A table of mean nearest-neighbour distance and density for crystals of space group P3m1

Using SIESTA 5.4.2 with WC, the mean nearest-neighbour distance and density were calculated for 7 crystals of space group P3m1, and the table below gives the values. Derived from the formula alone, the mean atomic mass is not a calculated result.

\begin{tabular}{lrrr}
\hline
crystal & mean nearest-neighbour distance (Å) & mean atomic mass (u) & density (g/cm³) \\
\hline
GaInAs2 & 2.5315 & 83.6 & 5.34 \\
AlIn3As3N & 2.4135 & 76.3 & 5.32 \\
ZnPbSeS & 2.5476 & 95.9 & 5.66 \\
AlIn3P3N & 2.3540 & 59.8 & 4.55 \\
CrMo7N8 & 2.1094 & 52.2 & 8.89 \\
Si6GeSn & 2.4050 & 45.0 & 3.35 \\
AlIn3Sb3N & 2.5407 & 93.8 & 5.46 \\
\hline
\end{tabular}

Where the mean atomic mass is higher, the mean nearest-neighbour distance is mostly larger too. Against this trend, AlIn3P3N has a higher mean atomic mass than Si6GeSn (59.8 u and 45.0 u), but a mean nearest-neighbour distance that is smaller, 2.3540 Å as opposed to 2.4050 Å. ZnPbSeS has the largest mean nearest-neighbour distance in the table, 2.5476 Å, and CrMo7N8 the smallest mean nearest-neighbour distance, 2.1094 Å.